Here we look at 9 crystals of space group P3m1. Their mean nearest-neighbour distance, elastic constant C11 and elastic constant C13 were calculated with PET-MAD-S 1.6+D3(BJ) in UPET and are given in the table.

```
crystal,mean nearest-neighbour distance (Å),C11 (GPa),C13 (GPa)
AlGa2N3,1.91,392.00,83
YAlInN3,2.23,352.61,97
SiSnC2,1.98,346.51,64
Al2BAsP2,2.22,161.88,47
Al3As2P,2.40,138.38,36
YAgS2,2.56,111.35,46
Al3Ga5Te8,2.56,75.37,8
Cd2TeSe,2.69,57.78,32
NaBiTeSe,2.87,37.70,12
```

Crystals with a higher elastic constant C11 mostly have a higher elastic constant C13 as well. The tendency does not hold everywhere. Compare AlGa2N3 and YAlInN3: the elastic constant C11 is 392.00 GPa for AlGa2N3 and 352.61 GPa for YAlInN3, while the elastic constant C13 is 83 GPa for AlGa2N3 and 97 GPa for YAlInN3, so the elastic constant C13 of AlGa2N3 is lower. Of the crystals in the table, YAlInN3 has the highest elastic constant C13, at 97 GPa, and Al3Ga5Te8 has the lowest elastic constant C13, at 8 GPa.

Not every crystal in this set is necessarily one that can be made. Calculations like these do not settle that question, and some of the entries exist only on paper.